Overview of the change in volume per atom, substitution energy and maximum gap near the Fermi level of point defects in crystals that contain selenium

Using the unnamed code with PBE+D3(BJ), I obtained the change in volume per atom, substitution energy and maximum gap near the Fermi level of 9 point defects in crystals that contain selenium, listed in the table below.

| crystal | crystal structure | defect | change in volume (%) | substitution energy (eV) | max. gap near the Fermi level (eV) |
|---|---|---|---|---|---|
| SnSeS | P2/m | I-doped, cell of 24 atoms | 3.521 | −0.058 | 0.562 |
| Mo3TeSeS4 | Cm | Br-doped, cell of 45 atoms | 0.849 | 1.662 | 0.687 |
| Mo2TeSe3 | P3m1 | Sb-doped, −1.5% biaxial strain in the (0001) plane, cell of 24 atoms | 0.481 | 1.790 | 0.222 |
| W4SeS7 | P3m1 | Ta-doped, cell of 48 atoms | 0.131 | −0.717 | 0.511 |
| Mo4TeSe4S3 | Cm | Br-doped, cell of 24 atoms | −0.004 | 1.001 | 0.370 |
| GaInTeSe | R3m | Bi-doped, cell of 28 atoms | −0.203 | 1.221 | 0.281 |
| InSe | P6_3/mmc | S-doped, cell of 32 atoms | −0.632 | −0.215 | 0.385 |
| Al8Se5S3 | Pm | Ge-doped, cell of 32 atoms | −1.112 | 1.573 | 0.926 |
| WSeS | P-6m2 | P-doped, cell of 24 atoms | −1.192 | 1.253 | 0.439 |

Within this set, the substitution energy and the maximum gap near the Fermi level vary without any evident connection. I obtain the highest substitution energy for Sb-doped Mo2TeSe3, with 1.790 eV, and the lowest for Ta-doped W4SeS7, with −0.717 eV. Averaged over the 4 crystals that contain tellurium, the substitution energy is 1.418 eV. For the remaining crystals, the mean is 0.367 eV. Defect energies refer to neutral defects, with atoms exchanged with the pure elements.